### Results for crystals that contain nickel: density and shear modulus

MACE 0.3.16 calculations at the MACE-MPA-0 level provide the density and shear modulus listed here for 12 crystals that contain nickel. The mean atomic mass is not a calculated result but follows from the formula.

| crystal | structure | density (g/cm³) | mean atomic mass (u) | shear modulus (GPa) |
|---|---|---|---|---|
| NiIr2Si6 | Immm | 7.6 | 68.0 | 35 |
| Hf3Ti3Al2Ni | Amm2 | 8.2 | 88.0 | 55 |
| ZrHf2NiSi4 | Pm | 7.9 | 77.4 | 59 |
| Nb7NiSi8 | Pm | 6.5 | 58.4 | 60 |
| Fe3Co2Ni2 | Cm | 8.3 | 57.5 | 61 |
| NiIrGe2 | Pmc2_1 | 11.1 | 99.0 | 62 |
| Fe3Ni2 | Immm | 8.2 | 57.0 | 66 |
| Co3Ni3N2 | P312 | 8.3 | 47.6 | 66 |
| HfNiSi2 | Pmn2_1 | 8.7 | 73.3 | 66 |
| Co3NiCu4 | C2 | 8.9 | 61.2 | 73 |
| Nb3Ni8 | C2/m | 8.8 | 68.0 | 93 |
| Co3NiPtRu5 | P4mm | 12.0 | 93.6 | 131 |

Of all entries, Co3NiPtRu5 has the highest density, at 12.0 g/cm³, and Nb7NiSi8 the lowest, at 6.5 g/cm³. Shear modulus and density tend to rise together here: a higher density mostly comes with a higher shear modulus. Hf3Ti3Al2Ni and Nb7NiSi8 go against this tendency. The density of Hf3Ti3Al2Ni is higher (8.2 g/cm³ against 6.5 g/cm³), but its shear modulus is lower (55 GPa against 60 GPa). Density averages 7.7 g/cm³ among the 4 crystals that contain silicon and 9.2 g/cm³ among the others.